C-axis product of resistivity and mean free path and c-axis Drude plasma energy computed for crystals of space group P6/mmm

12 crystals of space group P6/mmm were calculated with r2SCAN in the unnamed plane-wave code. The table gives their c-axis product of resistivity and mean free path and c-axis Drude plasma energy.

| crystal | c-axis product of resistivity and mean free path (×10⁻¹⁶ Ω m²) | c-axis Drude plasma energy (eV) |
|---|---|---|
| TaP2 | 4.534 | 9.784 |
| ScC2 | 5.755 | 7.895 |
| In2Ni3Sn | 7.274 | 7.093 |
| SrPd5 | 7.163 | 5.385 |
| TaC2 | 4.447 | 9.819 |
| YSi2 | 12.972 | 5.272 |
| CaZn5 | 10.892 | 6.965 |
| SrGa2Au3 | 9.437 | 7.660 |
| Ni3Sn2Sb | 8.424 | 6.293 |
| LaCu2 | 15.711 | 4.391 |
| AlP2 | 8.610 | 8.388 |
| BaAu2 | 38.217 | 3.192 |

Crystals with a higher c-axis Drude plasma energy mostly have a smaller c-axis product of resistivity and mean free path. Compare SrGa2Au3 with SrPd5: c-axis Drude plasma energy 7.660 eV and 5.385 eV, c-axis product of resistivity and mean free path 9.437 ×10⁻¹⁶ Ω m² and 7.163 ×10⁻¹⁶ Ω m². Here the higher c-axis Drude plasma energy comes with the larger c-axis product of resistivity and mean free path. Another case is AlP2 against In2Ni3Sn. The c-axis Drude plasma energy is 8.388 eV for AlP2 and 7.093 eV for In2Ni3Sn, so AlP2 has the higher c-axis Drude plasma energy. Its c-axis product of resistivity and mean free path, however, is larger, at 8.610 ×10⁻¹⁶ Ω m² compared with 7.274 ×10⁻¹⁶ Ω m² for In2Ni3Sn. TaC2 has the highest c-axis Drude plasma energy in the table, 9.819 eV, and BaAu2 the lowest, 3.192 eV.